### Calculated effective hole mass, effective electron mass and minimum direct gap of crystals that contain oxygen

Calculations with r2SCAN in VASP provide the effective hole mass, effective electron mass and minimum direct gap of the 11 crystals that contain oxygen shown in the table below. Relaxation of the crystal structures was carried out in advance with PBE. The mean atomic mass given in the table is not a result of the calculations but follows directly from the formula.

<table>
<tr><th>crystal</th><th>structure</th><th>hole mass (mₑ)</th><th>electron mass (mₑ)</th><th>mean atomic mass (u)</th><th>minimum direct gap (eV)</th></tr>
<tr><td>CsAgO</td><td>I4/mmm</td><td>2.708</td><td>0.5</td><td>86</td><td>1.8</td></tr>
<tr><td>Cs2BiAsO4</td><td>C2</td><td>3.457</td><td>0.9</td><td>77</td><td>2.7</td></tr>
<tr><td>LaBeSbO</td><td>P4/nmm</td><td>0.286</td><td>0.3</td><td>71</td><td>0.7</td></tr>
<tr><td>SrMoGeO6</td><td>P312</td><td>2.560</td><td>0.9</td><td>39</td><td>2.3</td></tr>
<tr><td>Mg3Zn3Cd2O8</td><td>P3m1</td><td>0.877</td><td>0.2</td><td>39</td><td>1.1</td></tr>
<tr><td>ZrTiGe2O6</td><td>P4mm</td><td>0.713</td><td>0.4</td><td>38</td><td>3.2</td></tr>
<tr><td>ScTaSi2O8</td><td>I-4m2</td><td>2.529</td><td>1.9</td><td>34</td><td>4.3</td></tr>
<tr><td>MgSc6HfO12</td><td>C2</td><td>3.008</td><td>0.8</td><td>33</td><td>4.5</td></tr>
<tr><td>Li3SbAs2O6</td><td>C2/m</td><td>1.423</td><td>0.4</td><td>32</td><td>0.9</td></tr>
<tr><td>TiO2</td><td>I4_1/amd</td><td>1.488</td><td>0.6</td><td>27</td><td>2.8</td></tr>
<tr><td>ZnBe3O4</td><td>Amm2</td><td>1.380</td><td>0.5</td><td>20</td><td>4.1</td></tr>
</table>

Within this set, the largest effective hole mass belongs to Cs2BiAsO4 (3.457 mₑ), while the smallest effective hole mass is found for LaBeSbO (0.286 mₑ). In general, the effective electron mass increases with the effective hole mass, although the correspondence is not strict. MgSc6HfO12 departs from this tendency. Its effective hole mass is larger than that of ScTaSi2O8 (3.008 mₑ against 2.529 mₑ), yet its effective electron mass is smaller (0.8 mₑ against 1.9 mₑ). SrMoGeO6 and ScTaSi2O8 have nearly the same effective hole mass, 2.560 mₑ and 2.529 mₑ, yet clearly different values of effective electron mass, 0.9 mₑ and 1.9 mₑ. It should be borne in mind that such calculations cannot show whether every one of these crystals can be synthesised. Some are known only on paper.